# Computed formation energy and band gap for crystals that contain chlorine

We calculated the formation energy and band gap of 9 crystals that contain chlorine with PBE as implemented in VASP, and the table that follows reports the values obtained.

```
crystal      structure  formation energy (eV/atom)  band gap (eV)
CaNiPCl          I-4m2                       -0.71            0.0
CdPb2Cl6        I4/mmm                       -0.98            2.0
Mn2SbCl          P-6m2                       -0.05            0.5
Na4AgCl5          Immm                       -1.56            2.7
BaYbPCl            R3m                       -1.66            1.3
Hf2SeSCl4       P4/mmm                       -1.42            0.9
Cu2AsCl           P3m1                       -0.10            0.0
Ba2Hf2N3Cl3      P-4m2                       -1.36            0.3
K3ICl2           P-6m2                       -1.80            3.4
```

On the whole, the band gap is smaller where the formation energy is higher, even if not every pair of crystals follows this pattern. An exception to the trend appears when CdPb2Cl6 is compared with Hf2SeSCl4. The formation energy of CdPb2Cl6, -0.98 eV/atom, is higher than that of Hf2SeSCl4, -1.42 eV/atom, and still its band gap is larger, 2.0 eV against 0.9 eV. The same kind of deviation also occurs for Mn2SbCl relative to CaNiPCl, where a higher formation energy (-0.05 eV/atom versus -0.71 eV/atom) is accompanied by a band gap that is larger (0.5 eV versus 0.0 eV). Measured band gaps are usually larger than those calculated with PBE.